Listed: minimum optical phonon frequency and volume per atom of 8 crystals that contain nitrogen, computed with PBE in CP2K 2026.2.

| crystal | structure | min. optical phonon at Γ (cm⁻¹) | volume per atom (Å³) |
|---|---|---|---|
| In4AsP2N | R3m | 36 | 24.7 |
| YNbSN2 | P-6m2 | 69 | 15.1 |
| KLiPbN2 | P-4m2 | 69 | 19.8 |
| Hf3InN4 | Pm-3m | 118 | 12.1 |
| CdSiN2 | R3m | 118 | 12.6 |
| HfVN2 | P-6m2 | 140 | 10.1 |
| Al4P3N | P-43m | 158 | 17.8 |
| GaAlN2 | P-4m2 | 244 | 11.2 |

Where the minimum optical phonon frequency is higher, the volume per atom is usually smaller. The trend is not followed by Al4P3N and Hf3InN4. The minimum optical phonon frequency of Al4P3N is higher (158 cm⁻¹, against 118 cm⁻¹ for Hf3InN4), while the volume per atom of Al4P3N, at 17.8 Å³, is larger than the 12.1 Å³ of Hf3InN4. Volumes from PBE are usually slightly larger than measured ones. Densities are accordingly slightly too low.